Volume per atom and density of crystals that contain hafnium, calculated values

I calculated the volume per atom and density of 12 crystals that contain hafnium with PET-OMat-S in UPET. The results are in the table. For completeness: the mean atomic mass is derived from the formula alone.

| crystal | volume per atom (Å³) | density (g/cm³) | mean atomic mass (u) |
|---|---|---|---|
| HfTaNbN3 (Imm2) | 11.21 | 12.201 | 82.4 |
| Hf2NiPtSn2 (R3m) | 20.38 | 11.521 | 141.4 |
| HfTi (Cmmm) | 19.83 | 9.479 | 113.2 |
| HfTiNbRuN4 (P2/m) | 10.62 | 9.314 | 59.5 |
| HfTi2CrN4 (Cmmm) | 9.92 | 7.998 | 47.8 |
| HfCr2AlN4 (P2/m) | 9.53 | 7.965 | 45.7 |
| HfTiMo2Si4 (C2/m) | 15.54 | 7.089 | 66.3 |
| HfVO4 (Cmmm) | 11.53 | 7.041 | 48.9 |
| KEuHfCrO6 (F-43m) | 12.64 | 6.799 | 51.8 |
| Sr3Hf2O7 (I4/mmm) | 14.94 | 6.779 | 61.0 |
| BaSrZrHfO6 (P4mm) | 14.68 | 6.683 | 59.1 |
| KScHf2O6 (Amm2) | 13.99 | 6.375 | 53.7 |

As a tendency, a higher mean atomic mass goes with a larger volume per atom. Compare HfTaNbN3 with BaSrZrHfO6: mean atomic mass 82.4 u against 59.1 u, volume per atom 11.21 Å³ against 14.68 Å³. The mean atomic mass of HfTaNbN3 is higher, and still its volume per atom is smaller.